This brief covers 10 crystals of the Cu3Au type. The densities in the table come from my r2SCAN calculations in VASP 6.6.1. Mean atomic masses come from the chemical formulas and are not part of the computed results.

| crystal | density (g/cm³) | mean atomic mass (u) |
|---|---|---|
| Y3Ge | 5.5 | 84.8 |
| ZrHg3 | 13.3 | 173.2 |
| KBr3 | 3.9 | 69.7 |
| RuS3 | 5.5 | 49.3 |
| TiC3 | 4.2 | 21.0 |
| Ta3Ga | 14.7 | 153.1 |
| In3Se | 6.6 | 105.9 |
| Ni3Si | 8.1 | 51.0 |
| YSn3 | 7.1 | 111.3 |
| ScAl3 | 3.1 | 31.5 |

I see a tendency for a higher mean atomic mass to go with a higher density. It is not without exceptions. I note an exception in Y3Ge and Ni3Si. The mean atomic mass is 84.8 u for Y3Ge and 51.0 u for Ni3Si, and the density is 5.5 g/cm³ and 8.1 g/cm³, so the density of Y3Ge is lower. Y3Ge is the less dense crystal despite its heavier atoms. The reason is its volume per atom, 25.7 Å³ compared with 10.4 Å³ for Ni3Si, which more than offsets the extra mass.